### A table of electron affinity and minimum direct gap for films that contain oxygen

In this section we turn to 15 films that contain oxygen, whose electron affinity and minimum direct gap were calculated with PBEsol using GPAW and are set out in the table below. All structures had first been relaxed with r2SCAN, and the present calculations were carried out on these relaxed structures.

```
crystal	crystal structure	film	electron affinity (eV)	minimum direct gap (eV)
MgO(001)	–	8 Å, Mg at the surface	1.579	3.803
Li2GeO3(100)	Cmc2_1	4.8 Å	2.203	3.797
BaGeO3(001)	P2_12_12_1	12.8 Å	1.735	3.511
PbHBrO(100)	Pnma	7.3 Å	3.436	3.062
Si2N2O(010)	Cmc2_1	5.5 Å	3.213	2.993
Ga2O3(0001)	R-3c	9.0 Å	4.058	2.858
HfTiO4(010)	P2_12_12	7.6 Å	4.024	2.506
MgZnO2(11-20)	P3m1	4.9 Å	3.494	2.187
LaCuO2(11-20)	R-3m	9.6 Å	1.545	1.920
Ag2CO3(001)	P2_1/m	4.9 Å	4.288	1.855
ZrHfTi2O8(010)	Imm2	10.1 Å	5.302	1.824
Ta2O5(010)	Cmmm	19.5 Å	4.931	1.723
TiSiO4(010)	Cmmm	12.6 Å	6.644	0.968
ZnO(10-10)	wurtzite	11.4 Å	4.956	0.862
ZnCdO2(11-20)	P3m1	8.4 Å	4.990	0.718
```

The largest minimum direct gap in the table belongs to MgO(001) and the smallest to ZnCdO2(11-20), the two values being 3.803 eV and 0.718 eV. A tendency can be seen between the two properties, in that a larger electron affinity usually comes with a smaller minimum direct gap. The tendency does not hold everywhere. Compared with LaCuO2(11-20), PbHBrO(100) has the larger electron affinity (3.436 eV against 1.545 eV) but a minimum direct gap that is larger, 3.062 eV against 1.920 eV. The 3 crystals that contain zinc have a mean minimum direct gap of 1.256 eV, whereas the others average 2.568 eV.